**Computed mean nearest-neighbour distance, density and formation energy of selected crystals of space group F-43m that contain vanadium**

Using PET-OMat-S in UPET, I worked out the mean nearest-neighbour distance, density and formation energy for 7 crystals of space group F-43m that contain vanadium, and these calculated values make up the table below.

```
crystal,mean nearest-neighbour distance (Å),density (g/cm³),formation energy (eV/atom)
ZrVMnOs,2.6860,10.8,-0.24
TiVIrMo,2.6685,11.0,-0.53
VAl4HgSe8,2.5611,5.1,-0.64
ScTaV4,2.7044,7.5,0.11
V4GeS8,2.2870,3.9,-0.85
V4GaS8,2.2955,3.8,-0.92
ZrHfV4,2.7371,8.0,0.03
```

The mean nearest-neighbour distance is largest for ZrHfV4, at 2.7371 Å, and smallest for V4GeS8, at 2.2870 Å. Broadly speaking, the formation energy and the mean nearest-neighbour distance rise together, though there are some exceptions. ScTaV4 and ZrHfV4 are a case where the tendency fails, since ScTaV4 has the higher formation energy (0.11 eV/atom compared with 0.03 eV/atom) but a mean nearest-neighbour distance that is smaller (2.7044 Å compared with 2.7371 Å).